Crystals of space group P3m1: minimum direct gap, effective hole mass and effective electron mass

Below you'll find 10 crystals of space group P3m1 with their minimum direct gap, effective hole mass and effective electron mass. These are calculated values. The method was r2SCAN+rVV10, run in VASP 6.6.1. The geometries come from an earlier relaxation with r2SCAN. That is not the method behind the values here.

| crystal | minimum direct gap (eV) | hole mass (mₑ) | electron mass (mₑ) |
|---|---|---|---|
| ZrHfGeO6 | 2.7 | 1.04 | 1.2 |
| Zr2HfPb3Se9 | 0.6 | 0.64 | 0.8 |
| ZnPbSeS | 1.3 | 0.67 | 0.7 |
| Si2GePbO8 | 1.3 | 2.30 | 0.6 |
| Al3Ga5N8 | 3.0 | 0.80 | 0.2 |
| Zn3Te2Se | 1.1 | 0.29 | 0.1 |
| ZnCd2HgS4 | 1.0 | 0.34 | 0.1 |
| Cd4Te3Se | 0.8 | 0.23 | 0.1 |
| ZnCd2HgTe4 | 0.6 | 0.15 | 0.1 |
| ZnCd2HgSe4 | 0.5 | 0.17 | 0.1 |

Crystals with a larger minimum direct gap mostly have a larger effective hole mass as well. It is a tendency, not a strict rule. Against this, Al3Ga5N8 has a larger minimum direct gap than Si2GePbO8 (3.0 eV against 1.3 eV). Its effective hole mass, 0.80 mₑ, is smaller than that of Si2GePbO8, 2.30 mₑ. Moving one element down its group, we get ZnCd2HgS4 1.0 eV, ZnCd2HgSe4 0.5 eV, ZnCd2HgTe4 0.6 eV. The minimum direct gap neither rises nor falls throughout. The mean minimum direct gap is 0.7 eV for the 4 crystals that contain cadmium. It is 1.7 eV for all others.